## Table of formation energy, mean nearest-neighbour distance and elastic constant C11 for crystals that contain aluminium

Each row of the table is one of 12 crystals that contain aluminium. The columns give formation energy, mean nearest-neighbour distance and elastic constant C11, calculated with SevenNet-l3i5 and the program SevenNet 0.13.0.

```json
[
  {"crystal": "ScAlAs2", "structure": "P4/mmm", "formation energy (eV/atom)": -0.7199, "mean nearest-neighbour distance (Å)": 2.701, "C11 (GPa)": 125.64},
  {"crystal": "Li2TiAl", "structure": "Heusler", "formation energy (eV/atom)": 0.0804, "mean nearest-neighbour distance (Å)": 2.695, "C11 (GPa)": 40.86},
  {"crystal": "Al3InSb3As", "structure": "R3m", "formation energy (eV/atom)": -0.1944, "mean nearest-neighbour distance (Å)": 2.651, "C11 (GPa)": 70.19},
  {"crystal": "Al4CuRh", "structure": "I422", "formation energy (eV/atom)": -0.5195, "mean nearest-neighbour distance (Å)": 2.564, "C11 (GPa)": 139.03},
  {"crystal": "AlNi7", "structure": "I4/mmm", "formation energy (eV/atom)": -0.2153, "mean nearest-neighbour distance (Å)": 2.475, "C11 (GPa)": 246.98},
  {"crystal": "Al5Ni2Cu2Pt", "structure": "P3m1", "formation energy (eV/atom)": -0.5100, "mean nearest-neighbour distance (Å)": 2.432, "C11 (GPa)": 191.00},
  {"crystal": "Al3Co", "structure": "P4_2/mnm", "formation energy (eV/atom)": -0.4140, "mean nearest-neighbour distance (Å)": 2.355, "C11 (GPa)": 182.65},
  {"crystal": "Mn6AlIn", "structure": "Pm-3", "formation energy (eV/atom)": 0.0629, "mean nearest-neighbour distance (Å)": 2.288, "C11 (GPa)": 250.97},
  {"crystal": "Ti3Ta3Al2C4", "structure": "P3m1", "formation energy (eV/atom)": -0.7496, "mean nearest-neighbour distance (Å)": 2.269, "C11 (GPa)": 319.06},
  {"crystal": "Al2AgAuO4", "structure": "P-6m2", "formation energy (eV/atom)": -1.9273, "mean nearest-neighbour distance (Å)": 1.990, "C11 (GPa)": 271.49},
  {"crystal": "Sc3AlCu2O8", "structure": "R-3m", "formation energy (eV/atom)": -2.4506, "mean nearest-neighbour distance (Å)": 1.988, "C11 (GPa)": 197.66},
  {"crystal": "Mg3AlGaO6", "structure": "R3m", "formation energy (eV/atom)": -2.4639, "mean nearest-neighbour distance (Å)": 1.957, "C11 (GPa)": 217.13}
]
```

- Look at the column for the elastic constant C11. Its largest entry, 319.06 GPa, is that of Ti3Ta3Al2C4. Its smallest entry, 40.86 GPa, is that of Li2TiAl.
- The elastic constant C11 and the mean nearest-neighbour distance are roughly opposed here. A higher elastic constant C11 generally comes with a smaller mean nearest-neighbour distance.
- Mn6AlIn and Sc3AlCu2O8 run against this tendency. Although Mn6AlIn has the higher elastic constant C11 (250.97 GPa, compared with 197.66 GPa for Sc3AlCu2O8), its mean nearest-neighbour distance of 2.288 Å is larger than the 1.988 Å of Sc3AlCu2O8.